Band gap, ionisation energy and electron affinity, calculated for films that contain oxygen

The table gives band gap, ionisation energy and electron affinity for 14 films that contain oxygen, calculated with r2SCAN+rVV10 in VASP 6.6.1. The crystal structures were relaxed beforehand with r2SCAN.

```
crystal	crystal structure	film	band gap (eV)	ionisation energy (eV)	electron affinity (eV)
CsClO3(11-20)	R3m	9.5 Å	5.87	6.652	0.784
KClO3(010)	P2_1/m	11.2 Å	5.73	7.022	1.289
NaCNO(11-20)	R3m	8.6 Å	5.04	6.373	1.333
MgSiO3(001)	C2/c	7.4 Å	3.76	6.181	2.419
Sc2HfGeO7(010)	Cm	13.2 Å	4.42	6.934	2.515
ScNbO4(001)	P2/c	10.1 Å	3.46	7.035	3.573
HfSnO4(001)	P2_1/c	10.7 Å	3.00	6.992	3.996
ZrGeO4(010)	P2_1/c	4.7 Å	3.45	7.821	4.371
BiVO4(110)	I4_1/amd	5.2 Å	3.62	8.036	4.414
Ta2O5(010)	Pmmn	19.5 Å	1.45	5.872	4.426
In2O3(0001)	R-3c	9.8 Å	1.89	6.569	4.678
CdO(11-20)	wurtzite	5.5 Å	1.10	5.896	4.799
NbVO5(010)	Cm	9.2 Å	2.07	7.017	4.952
GeO2(110)	rutile	15.6 Å	2.14	8.178	6.035
```

Electron affinity and band gap tend to move in opposite directions in this table. An exception is GeO2(110). Its electron affinity, 6.035 eV, is larger than that of Ta2O5(010), 4.426 eV, but its band gap, 2.14 eV, is larger than the 1.45 eV of Ta2O5(010). ZrGeO4(010) and Ta2O5(010) match in electron affinity (4.371 eV against 4.426 eV) but not in band gap (3.45 eV against 1.45 eV).